Point defects in crystals that contain tellurium compared by maximum atomic spin moment and distance to the site's neighbours

This table covers 9 point defects in crystals that contain tellurium. Its columns hold the maximum atomic spin moment and distance to the site's neighbours, which we obtain from r2SCAN calculations in the unnamed plane-wave code.

\begin{tabular}{lrrrr}
\hline
crystal & crystal structure & defect & max. spin moment of an atom (μB) & mean distance to neighbours (Å) \\
\hline
ZnTe & zinc blende & Hf-doped, cell of 32 atoms & 1.0 & 2.7980 \\
Mg2Cd2Te3Se & C2 & 5.56\% Sb & 0.2 & 2.8144 \\
ZnAg2SiTe4 & I-4 & 20\% Sb & 0.1 & 2.8752 \\
Ga2TeSe2 & I4\_1md & Sb-doped, cell of 30 atoms & 0.4 & 2.6320 \\
Bi2Sb2Te2SeS3 & – & 25\% Si, sheet & 0.2 & 2.1520 \\
MgTe & wurtzite & Si-doped, cell of 36 atoms & 0.8 & 2.7242 \\
CdTe & zinc blende & 12.5\% Nb & 2.0 & 2.7822 \\
HgTe & zinc blende & Ni-doped, cell of 32 atoms & 1.1 & 2.5369 \\
GeTe & R3m & 6.25\% Fe & 3.4 & 2.9526 \\
\hline
\end{tabular}

The distance to the site's neighbours is largest for GeTe with 6.25% Fe and smallest for Bi2Sb2Te2SeS3 with 25% Si: 2.9526 Å against 2.1520 Å. Knowing the maximum atomic spin moment of a crystal in this table tells us little about its distance to the site's neighbours. The mean distance to the site's neighbours comes to 2.5328 Å for the 3 crystals that contain selenium, against 2.7782 Å for the rest.